### Ruthenium vacancies: outward shift of the neighbours and defect formation energy

The table lists outward shift of the neighbours and defect formation energy for 8 ruthenium vacancies, all calculated with PET-MAD-S 1.6 in UPET.

```json
[
  {"crystal": "RuMoN2", "crystal structure": "P6_3/mmc", "defect": "Ru vacancy, cell of 31 atoms", "mean outward shift of neighbours (Å)": 0.0, "defect formation energy (eV)": -3.33},
  {"crystal": "SrRuBi2", "crystal structure": "I4/mmm", "defect": "Ru vacancy, cell of 31 atoms", "mean outward shift of neighbours (Å)": -0.2, "defect formation energy (eV)": -0.45},
  {"crystal": "GaRu", "crystal structure": "P4/mmm", "defect": "Ru vacancy, −1.5% biaxial strain in the (001) plane, cell of 31 atoms", "mean outward shift of neighbours (Å)": 0.0, "defect formation energy (eV)": -0.07},
  {"crystal": "AlRhRu", "crystal structure": "I4mm", "defect": "Ru vacancy, cell of 26 atoms", "mean outward shift of neighbours (Å)": 0.0, "defect formation energy (eV)": 0.86},
  {"crystal": "Al2RhRu", "crystal structure": "Pm", "defect": "Ru vacancy (site 1 of 3), cell of 23 atoms", "mean outward shift of neighbours (Å)": 0.0, "defect formation energy (eV)": 1.60},
  {"crystal": "Pt5Ru3", "crystal structure": "C2/m", "defect": "Ru vacancy (next to 4 Pt and 8 Ru), cell of 23 atoms", "mean outward shift of neighbours (Å)": 0.0, "defect formation energy (eV)": 1.65},
  {"crystal": "TaNbRu6", "crystal structure": "P4/mmm", "defect": "Ru vacancy (next to 4 Nb and 8 Ru), cell of 31 atoms", "mean outward shift of neighbours (Å)": 0.0, "defect formation energy (eV)": 1.95},
  {"crystal": "YRu2Si2", "crystal structure": "I4/mmm", "defect": "Ru vacancy, cell of 24 atoms", "mean outward shift of neighbours (Å)": -0.1, "defect formation energy (eV)": 2.54}
]
```

Of the crystals in the table, the Ru vacancy in YRu2Si2 has the highest defect formation energy, 2.54 eV, and the Ru vacancy in RuMoN2 the lowest defect formation energy, -3.33 eV. Comparing the defect formation energy with the outward shift of the neighbours row by row gives no clear pattern.